Below are 6 crystals of space group P-3m1 with their effective electron mass, band gap and formation energy. All values are calculated, with rVV10 in VASP.

```
crystal    electron mass (mₑ)  band gap (eV)  formation energy (eV/atom)
MgGe2Br6                  0.3           2.20                     −1.1730
CdGe2Br6                  0.3           2.05                     −0.9584
Y2Ge2Te5                  0.2           0.90                     −0.7689
Sc2Ge2Se5                 0.2           0.83                     −1.0010
V2Pd3S8                   0.9           0.81                     −0.6652
Sc2Ge2Te5                 0.5           0.72                     −0.6607
```

As a rule, the formation energy falls as the band gap rises in this table, though not in every case. One deviation concerns CdGe2Br6 and Sc2Ge2Se5: with 2.05 eV against 0.83 eV, CdGe2Br6 has the larger band gap, yet its formation energy, −0.9584 eV/atom, is higher than the −1.0010 eV/atom of Sc2Ge2Se5. In this table the largest band gap belongs to MgGe2Br6, with 2.20 eV, and the smallest band gap to Sc2Ge2Te5, with 0.72 eV.